Calculated distance to the site's neighbours, maximum gap near the Fermi level and change in volume per atom of aluminium-doped crystals

The values in the table were not taken from experiment but calculated with r2SCAN+rVV10 in the unnamed plane-wave code: they gave the distance to the site's neighbours, maximum gap near the Fermi level and change in volume per atom of 10 aluminium-doped crystals.

```
crystal,crystal structure,defect,mean distance to neighbours (Å),max. gap near the Fermi level (eV),change in volume (%)
Y2CN2O2,P6_3/mmc,"Al-doped, cell of 42 atoms",1.693,2.9,2.59
WSe2,P6_3/mmc,"Al-doped, cell of 24 atoms",2.531,0.7,1.37
Zn2GaCuS4,I-42m,"Al-doped, cell of 32 atoms",2.282,1.7,1.37
GaSb,zinc blende,"Al-doped, cell of 54 atoms",2.656,0.5,0.11
Ga3InTeSe3,P3m1,"Al-doped, cell of 32 atoms",2.468,0.8,0.11
GaN,wurtzite,"Al-doped, cell of 48 atoms",1.893,2.5,-0.35
InSe,P-6m2,"Al-doped, cell of 32 atoms",2.511,0.9,-0.99
MnNiHO3,Cmc2_1,"Al-doped, cell of 24 atoms",1.867,1.6,-1.28
Bi2SeO2,I4/mmm,"Al-doped, cell of 25 atoms",1.824,1.1,-1.31
NaSnP,P6_3mc,"Al-doped, cell of 24 atoms",2.391,0.4,-1.65
```

The maximum gap near the Fermi level was largest for Al-doped Y2CN2O2 and smallest for Al-doped NaSnP, with values of 2.9 eV and 0.4 eV. When the crystals were compared by distance to the site's neighbours and by maximum gap near the Fermi level, a larger distance to the site's neighbours was mostly matched by a smaller maximum gap near the Fermi level. Comparing Al-doped WSe2 with Al-doped NaSnP gave a counterexample. The distance to the site's neighbours of Al-doped WSe2, 2.531 Å, was larger than that of Al-doped NaSnP, 2.391 Å, whereas its maximum gap near the Fermi level, 0.7 eV, was larger than the 0.4 eV found for Al-doped NaSnP.